**Calculated bulk modulus, minimum optical phonon frequency and elastic constant C33 for crystals of space group P-4m2**

The table below lists the bulk modulus, minimum optical phonon frequency and elastic constant C33 of 13 crystals of space group P-4m2, all calculated with GFN1-xTB in tblite.

| crystal | bulk modulus (GPa) | min. optical phonon at Γ (cm⁻¹) | C33 (GPa) |
|---|---|---|---|
| Ge3C | 95.6 | 78.2 | 152.0 |
| Ga2AsP | 62.7 | 75.9 | 94.4 |
| Al6AsP5 | 69.5 | 65.7 | 101.3 |
| TaSi3Ge4 | 77.8 | 22.3 | 128.0 |
| Al3AsP2 | 69.5 | 60.6 | 99.7 |
| AlIn5P6 | 69.1 | 43.2 | 88.8 |
| Be4Te3Se | 86.3 | 94.3 | 142.2 |
| TiSi3C4 | 184.8 | 152.1 | 259.0 |
| SiGeSn2 | 65.7 | 19.3 | 84.0 |
| Si14GeSn | 82.1 | 70.4 | 123.1 |
| Si3Sn | 80.4 | 73.2 | 116.9 |
| Al4AsP3 | 69.7 | 74.8 | 100.3 |
| NbSi3C4 | 169.9 | 132.0 | 264.5 |

Among the crystals in the table, NbSi3C4 has the highest elastic constant C33 at 264.5 GPa, and SiGeSn2 has the lowest at 84.0 GPa. As a rule of thumb for this set, the higher the bulk modulus, the higher the elastic constant C33, with some exceptions. The trend does not hold for AlIn5P6 and Ga2AsP. AlIn5P6 has a higher bulk modulus than Ga2AsP (69.1 GPa and 62.7 GPa). Its elastic constant C33 of 88.8 GPa is still lower than the 94.4 GPa of Ga2AsP. Averaged over the 3 crystals that contain carbon, the elastic constant C33 is 225.2 GPa. For the remaining crystals it is 107.9 GPa.